## Crystals of space group P2_1/c that contain oxygen: bulk modulus and mean nearest-neighbour distance

The table below lists the bulk modulus and mean nearest-neighbour distance of 13 crystals of space group P2_1/c that contain oxygen, all calculated with PET-OMat-S in UPET.

| crystal | bulk modulus (GPa) | mean nearest-neighbour distance (Å) |
|---|---|---|
| TaIrO4 | 236.49 | 2.000 |
| IrMoO4 | 221.46 | 1.996 |
| NbMoO4 | 215.93 | 2.033 |
| VO2 | 214.48 | 1.980 |
| HfVO4 | 210.96 | 1.970 |
| HfO2 | 208.05 | 2.080 |
| TaVO4 | 205.31 | 1.999 |
| TaFeO4 | 192.20 | 1.995 |
| ScNbO4 | 191.65 | 2.020 |
| ZrO2 | 191.37 | 2.098 |
| YNbO4 | 167.55 | 2.037 |
| TiO2 | 143.89 | 1.914 |
| CrSe2O6 | 30.19 | 1.758 |

Knowing the mean nearest-neighbour distance of a crystal here tells you little about its bulk modulus, since the two show no clear connection. Of all the crystals here, ZrO2 has the largest mean nearest-neighbour distance (2.098 Å), while CrSe2O6 has the smallest (1.758 Å).